Minimum direct gaps of crystals that contain antimony

The following table gives the minimum direct gaps for 15 crystals that contain antimony. The values are results of PBE calculations run in GPAW. The crystal structures had been relaxed with PBEsol beforehand. The mean atomic mass in the table is not a calculated result but follows directly from the chemical formula.

| crystal | structure | minimum direct gap (eV) | mean atomic mass (u) |
|---|---|---|---|
| Al5SbP4 | I-4 | 1.7 | 38 |
| Ga4Sb3P | P-4m2 | 0.2 | 84 |
| K2TiSb2S6 | P-3 | 0.8 | 51 |
| BaSb2O6 | P-31m | 3.3 | 53 |
| Na2SrCdSb2 | Pmc2_1 | 0.3 | 82 |
| Al3Ga2InSb6 | Cm | 0.4 | 89 |
| Al4SbAsP2 | Cm | 0.9 | 46 |
| Al2GaInSb4 | Pmm2 | 0.6 | 91 |
| Ag2BiSbS4 | C2/m | 0.5 | 84 |
| LiAgSb2F12 | R-3m | 1.8 | 37 |
| Ca4Sb2O | I4/mmm | 1.2 | 60 |
| Sb2O3 | Pccn | 2.0 | 58 |
| Fe2SbAsS2 | P-1 | 0.7 | 62 |
| OsSb2 | Pnnm | 0.8 | 145 |
| Al4GaSb5 | Imm2 | 1.1 | 79 |

In general, the minimum direct gap is smaller where the mean atomic mass is higher. Against this tendency, OsSb2 has a higher mean atomic mass than Na2SrCdSb2 (145 u and 82 u) but a larger minimum direct gap (0.8 eV and 0.3 eV). The comparison between BaSb2O6 and Al5SbP4 yields an additional exception, since BaSb2O6 combines the higher mean atomic mass (53 u versus 38 u) with a minimum direct gap that is larger than that of Al5SbP4 (3.3 eV versus 1.7 eV). Not all of these crystals need exist in practice. Calculations of this kind cannot show whether they can be made, and some exist only on paper.